Change in volume per atom, maximum gap near the Fermi level and distance to the site's neighbours of boron-doped crystals, calculated values

Below are 10 boron-doped crystals with their change in volume per atom, maximum gap near the Fermi level and distance to the site's neighbours. The values were calculated with PBEsol, using the unnamed code.

```
crystal,crystal structure,defect,change in volume (%),max. gap near the Fermi level (eV),mean distance to neighbours (Å)
GeO2,Pbcn,"B-doped, cell of 24 atoms",-0.86,1.77,1.871
CO2,P3_121,"B-doped, cell of 54 atoms",1.19,6.15,1.456
SrSiO3,C2/c,"B-doped, cell of 30 atoms",-1.62,4.06,1.469
MgZnCd2S4,P3m1,"B-doped, cell of 32 atoms",0.72,1.51,1.969
ZnSiP2,I-42d,"B-doped, cell of 32 atoms",-2.77,1.14,2.015
GaCuSe2,I-42d,"B-doped, cell of 40 atoms",-2.52,0.25,2.105
ZnAlPS,R3m,"B-doped, cell of 64 atoms",-1.32,1.77,2.017
SiN2,Pa-3,"B-doped, cell of 48 atoms",-1.04,4.83,1.851
SiO2,P6_322,"B-doped, cell of 36 atoms",-3.78,5.28,1.452
MgCu2SiS4,Pmn2_1,"B-doped, cell of 32 atoms",-2.42,1.92,1.939
```

The change in volume per atom ranges from -3.78 % for B-doped SiO2 to 1.19 % for B-doped CO2. For this set, the maximum gap near the Fermi level and the change in volume per atom appear unrelated.